## A table of mean nearest-neighbour distance, ionisation energy and minimum direct gap for single layers

The following table gives 7 single layers together with their mean nearest-neighbour distance, ionisation energy and minimum direct gap, as obtained from PBEsol+D3(BJ) calculations run in GPAW.

```json
[
  {"crystal": "Ga2NCl", "mean nearest-neighbour distance (Å)": 2.0068, "ionisation energy (eV)": 5.76, "minimum direct gap (eV)": 2.3},
  {"crystal": "In2NCl", "mean nearest-neighbour distance (Å)": 2.1740, "ionisation energy (eV)": 5.58, "minimum direct gap (eV)": 1.2},
  {"crystal": "BeCl2", "mean nearest-neighbour distance (Å)": 2.2366, "ionisation energy (eV)": 7.51, "minimum direct gap (eV)": 6.3},
  {"crystal": "GaS", "mean nearest-neighbour distance (Å)": 2.3384, "ionisation energy (eV)": 6.32, "minimum direct gap (eV)": 2.8},
  {"crystal": "CdBr2", "mean nearest-neighbour distance (Å)": 2.7544, "ionisation energy (eV)": 7.08, "minimum direct gap (eV)": 3.3},
  {"crystal": "BiBr3", "mean nearest-neighbour distance (Å)": 2.8573, "ionisation energy (eV)": 7.04, "minimum direct gap (eV)": 3.1},
  {"crystal": "BiI3", "mean nearest-neighbour distance (Å)": 3.0601, "ionisation energy (eV)": 6.35, "minimum direct gap (eV)": 2.7}
]
```

- Of all the crystals in the table, BeCl2 has the largest minimum direct gap, at 6.3 eV, and In2NCl the smallest minimum direct gap, at 1.2 eV.
- As a rule, though not without exceptions, the crystals whose minimum direct gap is larger also have a higher ionisation energy.
- GaS and BiI3 are an example that does not fit. Although the minimum direct gap of GaS is larger (2.8 eV, versus 2.7 eV for BiI3), its ionisation energy is lower (6.32 eV, versus 6.35 eV).